This table holds calculated band gap and surface energy for 13 films that contain oxygen. The calculations used PBE and were run in CP2K 2026.2.

| crystal | crystal structure | film | band gap (eV) | surface energy (J/m²) |
|---|---|---|---|---|
| HfO2(100) | P4_2/mnm | 9.7 Å | 4.2 | 1.217 |
| MgSiO3(001) | C2/m | 11.1 Å | 2.4 | 1.592 |
| Hf3WO8(010) | Cmmm | 6.9 Å | 0.0 | 0.758 |
| ZrHfO4(001) | P2_1 | 15.8 Å | 3.0 | 2.082 |
| Li2CuO2(010) | Immm | 7.4 Å | 1.3 | 0.637 |
| SnO2(010) | Pbcn | 11.7 Å | 0.8 | 1.272 |
| KNa2AuO2(001) | Pnnm | 5.9 Å | 0.9 | 0.639 |
| BiVO4(001) | I4_1/a | 11.8 Å | 2.2 | 0.336 |
| LuYO3(11-20) | P3m1 | 7.2 Å | 2.7 | 1.396 |
| IrO2(001) | rutile | 9.5 Å | 0.0 | 2.429 |
| CdO(001) | rock salt | 9.6 Å | 0.0 | 0.542 |
| MgZnO2(10-10) | R-3m | 4.4 Å | 0.9 | 1.790 |
| In2Ge2O7(110) | C2/m | 5.3 Å | 1.5 | 0.817 |

In this set, IrO2(001) has the highest surface energy and BiVO4(001) the lowest surface energy, with values of 2.429 J/m² and 0.336 J/m². The surface energy does not follow the band gap in any clear way here.